Transverse speed of sound and density of states near the Fermi level of crystals of two elements

The transverse speed of sound and density of states near the Fermi level given here for 9 crystals of two elements were obtained by calculation, using PBE as implemented in VASP 6.6.1.

\begin{tabular}{lrrr}
\hline
crystal & structure & transverse speed of sound (km/s) & DOS within 0.2 eV of the Fermi level (states/eV per atom) \\
\hline
AlCo & CsCl type & 4.215 & 0.44 \\
ReMo & CsCl type & 2.845 & 0.99 \\
TiZn3 & Cu3Au type & 2.519 & 0.82 \\
TaMo & CsCl type & 2.399 & 0.63 \\
HfAs & rock salt & 2.373 & 0.47 \\
Pd2Si & I4/mmm & 2.186 & 0.43 \\
PdSi & CsCl type & 1.786 & 0.38 \\
Ag3Au & Cu3Au type & 1.523 & 0.28 \\
LaAu3 & P4/mmm & 0.969 & 0.44 \\
\hline
\end{tabular}

Of all crystals in the table, AlCo has the highest transverse speed of sound (4.215 km/s) and LaAu3 the lowest (0.969 km/s). Looking at the transverse speed of sound and the density of states near the Fermi level side by side, the two tend to rise together. AlCo and TaMo go against this tendency. The transverse speed of sound of AlCo (4.215 km/s) is higher than that of TaMo (2.399 km/s), yet its density of states near the Fermi level (0.44 states/eV per atom) is lower than the density of states near the Fermi level of TaMo (0.63 states/eV per atom).